Computed elastic constant C44, maximum zone-centre phonon frequency without LO shift and elastic constant C12 of crystals of space group P-3m1

The following elastic constant C44, maximum zone-centre phonon frequency without LO shift and elastic constant C12 values were obtained from UPET calculations with PET-MAD-S 1.6. The set comprised 11 crystals of space group P-3m1.

| crystal | C44 (GPa) | max. phonon at Γ, no LO shift (cm⁻¹) | C12 (GPa) |
|---|---|---|---|
| MgPb2F6 | 29.8 | 534 | 74 |
| InAg2Au | 34.6 | 165 | 67 |
| Mg2PbSe3 | 39.0 | 308 | 35 |
| GeSn2Te2Se | 40.0 | 153 | 20 |
| Ge3TeS2 | 53.0 | 228 | 32 |
| Ge2PbS3 | 53.1 | 251 | 30 |
| InCu2Au | 55.2 | 212 | 86 |
| NaLiTa2O4 | 71.4 | 645 | 85 |
| Ba3ZrSn2O9 | 106.5 | 777 | 85 |
| HfW2N3 | 135.6 | 550 | 276 |
| TiNbN2 | 163.0 | 695 | 140 |

As a rule, where the elastic constant C12 was higher, the elastic constant C44 was higher too. Against the tendency, MgPb2F6 shows a higher elastic constant C12 than Ge2PbS3 (74 GPa vs. 30 GPa), while its elastic constant C44 is lower (29.8 GPa vs. 53.1 GPa). Another departure from the tendency was recorded for InAg2Au against GeSn2Te2Se. Although InAg2Au had the higher elastic constant C12 of the two (67 GPa versus 20 GPa), its elastic constant C44 was lower than that of GeSn2Te2Se (34.6 GPa versus 40.0 GPa). The upper end of the elastic constant C12 range was 276 GPa, for HfW2N3. The lower end was 20 GPa, for GeSn2Te2Se. Of the entries, 3 contain germanium. Their mean elastic constant C12 was 27 GPa, against 106 GPa for the others.